Table of band gap, maximum zone-centre phonon frequency without LO shift and static permittivity for crystals of space group C2/c

We calculated the band gap, maximum zone-centre phonon frequency without LO shift and static permittivity of 9 crystals of space group C2/c with PBEsol in Quantum ESPRESSO. The table collects the results.

```
crystal   band gap (eV)  max. phonon at Γ, no LO shift (cm⁻¹)  static relative permittivity
Li2CO3             5.06                               1480.82                             6
SiO2               5.68                               1239.09                             4
Si2SnO6            3.23                               1094.90                             7
Na3BS3             2.47                                797.20                            13
Mg3Al2N4           2.78                                784.79                            16
SbO2               2.22                                752.04                            22
BiSbO4             2.69                                730.10                            23
Li2ZrO3            3.89                                721.25                            29
KSbS2              1.33                                319.03                            15
```

Among these crystals, Li2CO3 has the highest maximum zone-centre phonon frequency without LO shift, at 1480.82 cm⁻¹, and KSbS2 the lowest maximum zone-centre phonon frequency without LO shift, at 319.03 cm⁻¹. As a tendency, a lower static permittivity is found together with a higher maximum zone-centre phonon frequency without LO shift. One exception is SbO2, whose maximum zone-centre phonon frequency without LO shift (752.04 cm⁻¹) is higher than that of KSbS2 (319.03 cm⁻¹) while its static permittivity (22) is higher than that of KSbS2 (15). For the 3 crystals that contain antimony, the mean maximum zone-centre phonon frequency without LO shift is 600.39 cm⁻¹, compared with 1019.67 cm⁻¹ for the rest. PBEsol usually gives band gaps smaller than those measured.